This brief covers 10 crystals that contain tellurium. The effective hole mass, effective electron mass, formation energy and minimum direct gap in the table come from my PBEsol calculations in VASP.

| crystal | hole mass (mₑ) | electron mass (mₑ) | formation energy (eV/atom) | minimum direct gap (eV) |
|---|---|---|---|---|
| GaCd2AgTe4 (I-42m) | 0.13 | 0.046 | −0.2968 | 0.444 |
| Zn4Te3Se (R3m) | 0.19 | 0.091 | −0.4473 | 0.632 |
| Zn5Te4S (R3m) | 0.19 | 0.114 | −0.4378 | 0.494 |
| CdHgSn2Te4 (Cm) | 0.25 | 0.197 | −0.1968 | 0.638 |
| MgZn3Te4 (Pm) | 0.26 | 0.103 | −0.4869 | 1.256 |
| MgZn3Te2Se2 (P3m1) | 0.27 | 0.092 | −0.5872 | 0.395 |
| Mg2Cd2TeS3 (P3m1) | 0.28 | 0.145 | −0.8915 | 0.333 |
| Be4CdTe5 (I-4m2) | 0.31 | 0.375 | −0.3191 | 1.632 |
| KLuTe2 (I4/mcm) | 0.80 | 0.966 | −1.0995 | 1.504 |
| TeO3 (R-3c) | 2.56 | 0.477 | −0.9446 | 1.359 |

Where the effective hole mass is larger, the effective electron mass is usually larger too. Compare MgZn3Te2Se2 with Zn5Te4S: MgZn3Te2Se2 has the larger effective hole mass (0.27 mₑ versus 0.19 mₑ), but an effective electron mass (0.092 mₑ) that is smaller than that of Zn5Te4S (0.114 mₑ). The largest effective hole mass in the table belongs to TeO3, at 2.56 mₑ, and the smallest to GaCd2AgTe4, at 0.13 mₑ.